## Data set of crystals of two elements: basal-plane phonon-limited resistivity at 300 K, c-axis product of resistivity and mean free path and electron mean free path at 300 K

This table lists the basal-plane phonon-limited resistivity at 300 K, c-axis product of resistivity and mean free path and electron mean free path at 300 K of 16 crystals of two elements. All values were calculated with r2SCAN in the unnamed code.

```
crystal,basal-plane phonon-limited resistivity at 300 K (μΩ cm),c-axis product of resistivity and mean free path (×10⁻¹⁶ Ω m²),electron mean free path at 300 K (nm)
TaPd (P4/nmm),12.1,20.599,9
TaPt (P4/nmm),11.7,19.776,9
AuRh (P4/nmm),14.6,15.754,7
InPd5 (P-62m),8.1,15.083,16
TaNi (P4/nmm),13.3,14.826,8
TaAu (P4/mmm),10.7,14.735,7
AuPd (R-3m),4.3,13.992,34
AgPd (R-3m),3.5,13.530,47
CuPd (R-3m),2.9,11.950,35
InAu2 (I4/mmm),9.0,9.900,11
TaPt (P4/mmm),10.3,9.856,10
InAg5 (P-62m),5.2,9.350,26
InCu5 (P-62m),5.1,7.325,20
TiN (P6_3/mmc),24.5,7.157,5
TiN (NiAs type),28.6,6.218,7
PdPt (R-3m),9.6,5.053,7
```

In this table the c-axis product of resistivity and mean free path and the electron mean free path at 300 K show no clear relation.